Mean nearest-neighbour distance, minimum direct gap and ionisation energy in films with (001) faces

I ran PBEsol calculations in GPAW 26.7.0 for 14 films with (001) faces, and the table collects the resulting mean nearest-neighbour distance, minimum direct gap and ionisation energy.

```
crystal         crystal structure                     film  mean nearest-neighbour distance (Å)  minimum direct gap (eV)  ionisation energy (eV)
KI(001)                 rock salt                   17.5 Å                               3.4797                    3.967                    5.72
KNaTe(001)                   Pnma                    9.2 Å                               3.1353                    1.855                    3.49
Ge2PbSe3(001)                   –   9 Å, Ge at the surface                               2.7979                    0.600                    5.30
CaS(001)                rock salt                   14.1 Å                               2.7961                    2.288                    4.86
Na3Li2Cl5(001)                  –  14 Å, Li at the surface                               2.6117                    5.004                    7.16
SrF2(001)                    Pnma                   11.1 Å                               2.4082                    6.279                    7.26
OsSe2(001)                      –   9 Å, Se at the surface                               2.3911                    0.259                    4.82
YN(001)                 rock salt                    4.9 Å                               2.2422                    0.529                    2.95
SnF2(001)                P4_12_12                    6.2 Å                               2.1291                    3.070                    5.82
CaZnF4(001)                I4_1/a                    5.5 Å                               1.9666                    5.135                    8.16
MgF2(001)                  rutile                   13.7 Å                               1.9507                    6.106                    7.82
BaO2(001)                  I4/mmm                   16.9 Å                               1.8661                    2.070                    4.40
BiAsO4(001)                I4_1/a                    5.8 Å                               1.8296                    2.861                    7.23
KClO4(001)                   Pnma                   10.9 Å                               1.6862                    5.696                    7.43
```

If I sort the table by minimum direct gap, SrF2(001) comes out on top at 6.279 eV and OsSe2(001) at the bottom at 0.259 eV. The ionisation energy and the minimum direct gap largely move in step: the higher the one, the larger the other, as a rule. CaZnF4(001) and SrF2(001) break the pattern. With 8.16 eV, CaZnF4(001) has the higher ionisation energy (against 7.26 eV for SrF2(001)), while its minimum direct gap of 5.135 eV is smaller than the 6.279 eV of SrF2(001). Likewise, Ge2PbSe3(001) has a higher ionisation energy than BaO2(001) (5.30 eV and 4.40 eV), while the minimum direct gap of Ge2PbSe3(001), 0.600 eV, is smaller than the 2.070 eV of BaO2(001). With an ionisation energy of 7.26 eV for SrF2(001) and 7.23 eV for BiAsO4(001), the two are nearly alike in that respect. Their minimum direct gaps, 6.279 eV and 2.861 eV, are not. If I separate the 4 crystals that contain fluorine from the others, their mean minimum direct gap comes to 5.147 eV, compared with 2.513 eV.